For this screening we calculated the volume per atom, net spin moment per atom and band gap of 10 crystals that contain oxygen using LAK as implemented in VASP, and the results are collected in the table. The column with the mean atomic mass needs no calculation, since it follows from the chemical formula.

```json
[
  {"crystal": "NaNdZr2O6", "structure": "Fm-3m", "volume per atom (Å³)": 14.3, "net moment per atom (μB)": 0.296, "band gap (eV)": 0.00, "mean atomic mass (u)": 45},
  {"crystal": "Ba2WMoO6", "structure": "Fm-3m", "volume per atom (Å³)": 14.0, "net moment per atom (μB)": 0.200, "band gap (eV)": 0.00, "mean atomic mass (u)": 65},
  {"crystal": "Ba2RuSnO6", "structure": "P4/mmm", "volume per atom (Å³)": 14.0, "net moment per atom (μB)": 0.216, "band gap (eV)": 0.00, "mean atomic mass (u)": 59},
  {"crystal": "SrCaRu2O6", "structure": "Fm-3m", "volume per atom (Å³)": 12.5, "net moment per atom (μB)": 0.412, "band gap (eV)": 0.00, "mean atomic mass (u)": 43},
  {"crystal": "Sr2HfFeO6", "structure": "Fm-3m", "volume per atom (Å³)": 12.4, "net moment per atom (μB)": 0.200, "band gap (eV)": 0.00, "mean atomic mass (u)": 51},
  {"crystal": "CdNiO2", "structure": "P4/mmm", "volume per atom (Å³)": 11.8, "net moment per atom (μB)": 0.000, "band gap (eV)": 0.89, "mean atomic mass (u)": 51},
  {"crystal": "TaVO4", "structure": "P2_1/c", "volume per atom (Å³)": 11.4, "net moment per atom (μB)": 0.333, "band gap (eV)": 0.45, "mean atomic mass (u)": 49},
  {"crystal": "NaMnFeO4", "structure": "Imma", "volume per atom (Å³)": 11.2, "net moment per atom (μB)": 0.286, "band gap (eV)": 0.82, "mean atomic mass (u)": 28},
  {"crystal": "ZrHf2MoO8", "structure": "P-42m", "volume per atom (Å³)": 11.1, "net moment per atom (μB)": 0.167, "band gap (eV)": 2.07, "mean atomic mass (u)": 56},
  {"crystal": "TiMnO3", "structure": "R-3", "volume per atom (Å³)": 11.1, "net moment per atom (μB)": 0.000, "band gap (eV)": 2.11, "mean atomic mass (u)": 30}
]
```

Crystals with a larger band gap mostly have a smaller volume per atom, though the trend is not strict. Not every crystal fits, though. CdNiO2 has a band gap of 0.89 eV against 0.45 eV for TaVO4, but its volume per atom, at 11.8 Å³, is larger than the 11.4 Å³ of TaVO4.